## Crystals that contain manganese: Fermi velocity and net spin moment per atom

The table lists the Fermi velocity and net spin moment per atom of 8 crystals that contain manganese, calculated with AM05 in VASP. All structures were first relaxed using PBE. Unlike the other columns, the mean atomic mass comes directly from the formula.

\begin{tabular}{lrrr}
\hline
crystal & mean Fermi velocity (×10⁵ m/s) & net moment per atom (μB) & mean atomic mass (u) \\
\hline
MnCrP2 (P-3m1) & 2.773 & 0.33 & 42.2 \\
MnFeNi2 (C2/m) & 2.132 & 1.39 & 57.0 \\
MnGaNi2 (I4/mmm) & 4.184 & 1.03 & 60.5 \\
MnCrAs2 (P-3m1) & 3.399 & 1.31 & 64.2 \\
Mn2ZnPd (P4/mmm) & 4.144 & 1.93 & 70.4 \\
MnInNi2 (Heusler) & 4.643 & 1.06 & 71.8 \\
MnPd (R-3m) & 4.818 & 2.14 & 80.7 \\
MnCrSb2 (P-3m1) & 4.191 & 1.43 & 87.6 \\
\hline
\end{tabular}

Crystals with a higher mean atomic mass mostly have a larger net spin moment per atom as well. MnInNi2 and MnFeNi2 go against this: MnInNi2 has the higher mean atomic mass (71.8 u against 57.0 u), yet its net spin moment per atom is smaller (1.06 μB against 1.39 μB). Crystals that contain chromium (3 of them) have an average net spin moment per atom of 1.02 μB, and the others one of 1.51 μB. In the series MnCrP2 0.33 μB, MnCrAs2 1.31 μB, MnCrSb2 1.43 μB, only one element changes, going down a group, and the net spin moment per atom rises at each step.